Table of density of states near the Fermi level and Fermi velocity for crystals of the Cu3Au type

For 11 crystals of the Cu3Au type, the density of states near the Fermi level and Fermi velocity were calculated with PBEsol in SIESTA and collected in the table below. The mean atomic mass was not a calculated result. It followed directly from the chemical formula.

| crystal | mean atomic mass (u) | DOS within 0.2 eV of the Fermi level (states/eV per atom) | mean Fermi velocity (×10⁵ m/s) |
|---|---|---|---|
| Pt3Rh | 172.04 | 1.763 | 3.5 |
| ZnPt3 | 162.66 | 0.897 | 4.1 |
| Ag3Pt | 129.67 | 0.289 | 8.4 |
| CdAg3 | 109.00 | 0.259 | 13.1 |
| ZnAg3 | 97.25 | 0.257 | 12.2 |
| Ni3Sb | 74.46 | 0.885 | 2.6 |
| MnZn3 | 62.77 | 0.534 | 5.0 |
| Mn3Ge | 59.36 | 1.160 | 1.8 |
| TiCo3 | 56.17 | 1.294 | 2.3 |
| YAl3 | 42.46 | 0.304 | 8.0 |
| LiAl3 | 21.97 | 0.323 | 11.6 |

No crystal in the table exceeded Pt3Rh in density of states near the Fermi level, which came to 1.763 states/eV per atom, and none fell below ZnAg3, at 0.257 states/eV per atom. Crystals with a higher Fermi velocity tended to have a lower density of states near the Fermi level.

Compared with Mn3Ge, Pt3Rh had a higher Fermi velocity, 3.5 ×10⁵ m/s against 1.8 ×10⁵ m/s, but a higher density of states near the Fermi level, 1.763 states/eV per atom against 1.160 states/eV per atom, contrary to the tendency. Averaged over the 3 crystals that contain silver, the density of states near the Fermi level was 0.268 states/eV per atom, and over the rest 0.895 states/eV per atom.